Calculated elastic constant C11 and minimum optical phonon frequency are tabulated for 20 crystals that contain beryllium. Calculations were done with PBEsol in the unnamed plane-wave code.

```
crystal      structure  C11 (GPa)  min. optical phonon at Γ (cm⁻¹)
BeCd5Te4Se2       P3m1      64.52                             19.7
Li2BeSnS4          I-4      66.33                            116.4
BeCdHgSe3         P3m1      73.46                             20.6
BeCd2Se3          P3m1      76.15                             23.1
BeCd4Se5           I-4      77.53                             51.2
BeCd5Se3S3        P3m1      81.49                             23.4
Mg2Be2TeSe3        R3m      83.18                             33.7
ZnBeTe2          I-42d      84.91                             66.0
BeAg2GeS4          I-4     102.79                             35.8
Zn4BeSe5           I-4     103.67                             79.5
Be4Te3O          P-43m     118.58                             98.3
Be2InCuS4        I-42m     120.23                            109.0
Zn3Be2SeS4         R3m     131.61                             46.9
Be3CdSeS3          R3m     132.32                             44.4
Be4CdSe2S3         R3m     133.96                             45.6
Be2AlCuS4        I-42m     134.25                            125.7
BeAl2SiP4        I-42m     139.30                            153.6
MgBe3SeS3          R3m     139.63                             54.5
MgBe3            P-6m2     156.79                            184.6
Be4Se3O          P-43m     161.23                            144.1
```

A tendency is seen: as the minimum optical phonon frequency rises, the elastic constant C11 mostly rises with it. Compare Li2BeSnS4 (minimum optical phonon frequency 116.4 cm⁻¹, elastic constant C11 66.33 GPa) with Be3CdSeS3 (minimum optical phonon frequency 44.4 cm⁻¹, elastic constant C11 132.32 GPa). Li2BeSnS4 has the higher minimum optical phonon frequency, yet the lower elastic constant C11.